Here are 16 crystals that contain sulfur with their Grüneisen parameter, density, transverse speed of sound and Poisson's ratio, calculated with PET-OMAD-S using UPET.

| crystal | structure | Grüneisen parameter at 300 K | density (g/cm³) | transverse speed of sound (km/s) | Poisson's ratio |
|---|---|---|---|---|---|
| PdS | P4_2/mmc | 1.20 | 6.267 | 1.690 | 0.42 |
| MoTeS | F-43m | 0.43 | 6.489 | 1.552 | 0.38 |
| NaLiS | half-Heusler | 1.99 | 1.771 | 2.561 | 0.38 |
| Cd4Te3S | Cm | 0.46 | 5.665 | 1.543 | 0.36 |
| Ga2S3 | R-3c | 1.45 | 4.349 | 2.574 | 0.36 |
| LaYS2 | P4/mmm | 1.29 | 5.375 | 2.498 | 0.34 |
| CaMoS4 | I4_1/a | 1.29 | 3.199 | 2.147 | 0.34 |
| Y3ScS4 | Pm-3m | 1.66 | 4.654 | 3.058 | 0.31 |
| YScS2 | P4/mmm | 1.63 | 4.358 | 3.263 | 0.30 |
| Na7LiS4 | P-43m | 1.42 | 1.858 | 2.909 | 0.28 |
| Sr2TeS | P4/mmm | 1.99 | 4.404 | 2.443 | 0.26 |
| BaS3 | P-42_1m | 1.64 | 4.068 | 2.417 | 0.25 |
| K4Li4SeS3 | I4mm | 1.31 | 2.292 | 2.745 | 0.24 |
| HfSiS | P4/nmm | 1.39 | 8.149 | 3.266 | 0.24 |
| KYS2 | R-3m | 1.40 | 3.191 | 3.012 | 0.23 |
| Ca4SeS3 | Pm-3m | 1.56 | 3.019 | 3.572 | 0.23 |

Where the transverse speed of sound is higher, the Poisson's ratio tends to be lower. Compare NaLiS with CaMoS4. The transverse speed of sound of NaLiS is higher (2.561 km/s against 2.147 km/s), and still its Poisson's ratio of 0.38 is higher than that of CaMoS4, which is 0.34.

Looking at transverse speed of sound, Ca4SeS3 comes out highest at 3.572 km/s and Cd4Te3S lowest at 1.543 km/s. Although Y3ScS4 and KYS2 are nearly matched in transverse speed of sound (3.058 km/s and 3.012 km/s), their Poisson's ratio is quite different, 0.31 for Y3ScS4 and 0.23 for KYS2. Taking the 3 crystals that contain tellurium, the mean transverse speed of sound is 1.846 km/s, against 2.747 km/s for the rest.